Worked example: formation energy and mean nearest-neighbour distance of crystals of space group P3m1 that contain phosphorus

Below you will find 9 crystals of space group P3m1 that contain phosphorus, together with their formation energy and mean nearest-neighbour distance. These numbers were calculated using VASP and PBE. Unlike the other columns, the mean atomic mass is simply worked out from the formula of each crystal.

| crystal | mean atomic mass (u) | formation energy (eV/atom) | mean nearest-neighbour distance (Å) |
|---|---|---|---|
| PdPtPI | 114.84 | −0.08 | 2.6059 |
| AlIn5Sb4P2 | 95.84 | −0.12 | 2.6862 |
| Al4B4As3P5 | 33.18 | −0.14 | 2.1704 |
| ZnSiP2 | 38.85 | −0.18 | 2.2667 |
| Ga4In4As5P3 | 75.36 | −0.26 | 2.5054 |
| Al8Sb3As2P3 | 51.49 | −0.35 | 2.4820 |
| Sr3As4P2I4 | 87.08 | −0.38 | 2.6682 |
| Ga6AsP5 | 54.01 | −0.39 | 2.3942 |
| Al2GaP3 | 36.10 | −0.56 | 2.3822 |

There is a tendency here: the higher the mean atomic mass, the larger the mean nearest-neighbour distance. It does not hold for every pair. Compared with AlIn5Sb4P2, PdPtPI has the higher mean atomic mass (114.84 u against 95.84 u), yet its mean nearest-neighbour distance of 2.6059 Å is smaller than the 2.6862 Å of AlIn5Sb4P2. The largest mean nearest-neighbour distance in this table is that of AlIn5Sb4P2, 2.6862 Å, while the smallest is that of Al4B4As3P5, 2.1704 Å.